Elastic constant C12, Poisson's ratio, transverse speed of sound and elastic constant C11 for a set of crystals that contain aluminium

The table below lists the elastic constant C12, Poisson's ratio, transverse speed of sound and elastic constant C11 of 15 crystals that contain aluminium, all calculated with PET-MAD-S 1.6 in UPET.

```
crystal                C12 (GPa)  Poisson's ratio  transverse speed of sound (km/s)  C11 (GPa)
AlGaAu (half-Heusler)       87.6            0.371                              1.77      119.3
InAlSb2 (R3m)               31.2            0.290                              2.13       80.3
Al3In3Sb5P (P3m1)           33.0            0.290                              2.24       83.4
AlIn4Sb2P3 (R3m)            37.6            0.299                              2.31       90.6
LiAlAg2 (Heusler)           66.3            0.294                              2.36      100.0
Zr2TiAl (P4/mmm)            48.8            0.351                              2.40      140.1
LuAlGa2S6 (R3)              74.4            0.341                              2.60      139.7
Al3GaSb2As2 (P3m1)          40.2            0.266                              2.75      104.1
Al2Se3 (R-3c)               58.1            0.284                              2.98      146.5
Al5RuW2 (P4/mmm)           149.6            0.292                              3.06      244.0
AlInP2 (P-4m2)              31.0            0.281                              3.17      129.6
AlGa4BN6 (P3m1)            199.7            0.335                              3.78      296.0
Al2AsP (P3m1)               50.4            0.253                              3.79      139.5
Al2Cu (antifluorite)        67.6            0.238                              3.97      168.9
YAlGa2N4 (R3m)             165.3            0.287                              4.21      413.4
```

There is a general tendency in the table for the elastic constant C12 to be higher when the elastic constant C11 is higher. Zr2TiAl and AlGaAu show that the rule can fail. The elastic constant C11 is higher for Zr2TiAl (140.1 GPa) than for AlGaAu (119.3 GPa), whereas the elastic constant C12 is lower for Zr2TiAl (48.8 GPa) than for AlGaAu (87.6 GPa). Of the crystals listed, AlGa4BN6 has the highest elastic constant C12, 199.7 GPa, and AlInP2 the lowest, 31.0 GPa. The 4 crystals that contain indium have a mean elastic constant C12 of 33.2 GPa, compared with 91.6 GPa for the rest.